### Summary of transverse speed of sound, maximum atomic spin moment and Young's modulus for crystals of space group P4/nmm

For 6 crystals of space group P4/nmm we calculated the transverse speed of sound, maximum atomic spin moment and Young's modulus with PBEsol in VASP. The values are set out in the following table.

| crystal | transverse speed of sound (km/s) | max. spin moment of an atom (μB) | Young's modulus (GPa) |
|---|---|---|---|
| NaMnAs | 2.6 | 3.3 | 70.5 |
| KMnAs | 2.2 | 3.5 | 44.1 |
| KMnSb | 1.9 | 3.7 | 40.4 |
| RbMnSb | 1.7 | 3.8 | 33.6 |
| KMnBi | 1.6 | 3.9 | 35.2 |
| CsMnSb | 1.5 | 3.8 | 28.5 |

At the top of the range for Young's modulus is NaMnAs, with 70.5 GPa. At the bottom is CsMnSb, with 28.5 GPa. The data suggest that the transverse speed of sound is generally higher for crystals with a higher Young's modulus. KMnBi and RbMnSb are an exception: the Young's modulus of KMnBi is higher (35.2 GPa against 33.6 GPa), but its transverse speed of sound of 1.6 km/s is lower than that of RbMnSb (1.7 km/s).